Table of density of states near the Fermi level and volume per atom for crystals of space group Cmmm

For 13 crystals of space group Cmmm, the table gives density of states near the Fermi level and volume per atom as calculated with LAK in VASP 6.6.1.

```
crystal    DOS within 0.2 eV of the Fermi level (states/eV per atom)  volume per atom (Å³)
LiZr2InNi                                                      0.722                  19.1
NbMo                                                           0.706                  17.6
AgMo                                                           0.731                  17.4
NbAl3                                                          0.458                  16.5
HfTiSi2                                                        0.503                  16.4
TiSi                                                           0.534                  14.7
WSi                                                            0.522                  14.6
Al4Ni3Ag                                                       0.316                  13.3
NaSrTa2O6                                                      0.187                  12.9
ZrNb3C4                                                        0.347                  12.1
Zr3NbN4                                                        0.393                  12.0
Nb4CN3                                                         0.370                  11.2
Ta3AlC4                                                        0.252                  10.9
```

Crystals with a higher density of states near the Fermi level mostly have a larger volume per atom as well. Against this tendency, Zr3NbN4 has a higher density of states near the Fermi level than Al4Ni3Ag (0.393 states/eV per atom against 0.316 states/eV per atom) and yet a smaller volume per atom (12.0 Å³ against 13.3 Å³).